**Calculated lattice parameter a, elastic constant C12 and elastic constant C11 of crystals of space group Pm-3m that contain carbon**

The table below lists the lattice parameter a, elastic constant C12 and elastic constant C11 of 6 crystals of space group Pm-3m that contain carbon, all calculated with MACE-MPA-0 in MACE 0.3.16.

```
crystal,a (Å),C12 (GPa),C11 (GPa)
Ti4C3N,4.31,128.71,611
CaNi3C,3.95,101.45,240
Cu3HgC,4.00,80.24,192
MgNi3C,3.81,98.16,305
Zr4C3N,4.69,135.63,537
Hf4C3N,4.61,151.65,610
```

The lattice parameter a and the elastic constant C12 tend to rise together: most crystals with a larger lattice parameter a also have a higher elastic constant C12. A case that does not fit is that of Cu3HgC and CaNi3C. The lattice parameter a is 4.00 Å for Cu3HgC and 3.95 Å for CaNi3C, and the elastic constant C12 is 80.24 GPa and 101.45 GPa, so the crystal with the larger lattice parameter a here has the lower elastic constant C12. Of the crystals listed, 3 contain nitrogen. Their mean lattice parameter a is 4.54 Å, while the mean for all others is 3.92 Å.